Each of the 12 crystals that contain rhenium below is given with its density, minimum optical phonon frequency and maximum zone-centre phonon frequency without LO shift. These were calculated with PBEsol in the unnamed code.

```
crystal            density (g/cm³)  min. optical phonon at Γ (cm⁻¹)  max. phonon at Γ, no LO shift (cm⁻¹)
LiRePb2O6 (Fm-3m)              9.5                           −151.6                                 819.7
ReGe2 (I4/mmm)                12.5                            154.3                                 257.6
Zr2Nb2ReW (C2/m)              11.0                            123.5                                 315.9
ZrNb2Re (P2/m)                11.1                            130.7                                 226.8
TaNb2Re (P2/m)                13.8                            136.4                                 265.5
Sr2VReS6 (Fm-3m)               5.0                           −139.3                                 484.3
VReSi4 (C2/m)                  7.7                            172.4                                 470.5
Re2Si (P6_3/mmc)              16.1                           −148.2                                 324.5
CsRe2P2 (I4/mmm)               8.6                             63.5                                 399.4
ReO3 (P6_322)                  8.6                            197.5                                 915.5
Sr2VReO6 (Fm-3m)               7.3                             86.3                                 733.9
Re3Si (Pm-3n)                 17.3                            −65.8                                 303.4
```

Of these crystals, Re3Si has the highest density, at 17.3 g/cm³. Sr2VReS6 has the lowest density, at 5.0 g/cm³. Crystals with a higher density mostly have a lower maximum zone-centre phonon frequency without LO shift.

LiRePb2O6 and VReSi4 go against this. The density of LiRePb2O6 is higher, 9.5 g/cm³ against 7.7 g/cm³. Yet its maximum zone-centre phonon frequency without LO shift is higher, 819.7 cm⁻¹ against 470.5 cm⁻¹. The table can be split by whether the crystals contain vanadium. The 3 that do have a mean density of 6.7 g/cm³. The others have a mean of 12.1 g/cm³. A negative entry in this table is an imaginary frequency. Such a frequency shows that this form of the structure is not stable.